# The band gaps of crystals that contain silicon

Using the unnamed code at the HSE06+D3(BJ)-ATM level, we have calculated the band gaps of 8 crystals that contain silicon, and the table below sets them side by side. The crystal structures used here had been relaxed beforehand with PBE. The mean atomic mass listed in the table follows from the formula of each crystal and does not depend on the calculations. We should keep in mind that such calculations say nothing about whether every one of these crystals can be made. Some of them are known only on paper.

```
crystal     structure  band gap (eV)  mean atomic mass (u)
SiO2               C2          7.421                  20.0
Si3SnO8          P2/m          4.631                  27.6
LuNbSiGeO8      I-4m2          4.383                  41.4
Si2GeSnO8          Pm          3.853                  31.3
SnSiO4        P-42_1m          3.586                  35.1
Si2SnC            R3m          0.287                  46.7
Hf2Si2PBr        P4mm          0.000                  87.3
Hf2Si2PI         P4mm          0.000                  95.2
```

Among the crystals, 5 contain oxygen. Their band gap averages 4.775 eV, and that of the others averages 0.096 eV. In most cases, a crystal with a larger band gap has a lower mean atomic mass, though this should be read as a tendency rather than a strict rule. The tendency does not hold for LuNbSiGeO8 and Si2GeSnO8. With a larger band gap (4.383 eV against 3.853 eV), LuNbSiGeO8 still has a higher mean atomic mass (41.4 u against 31.3 u).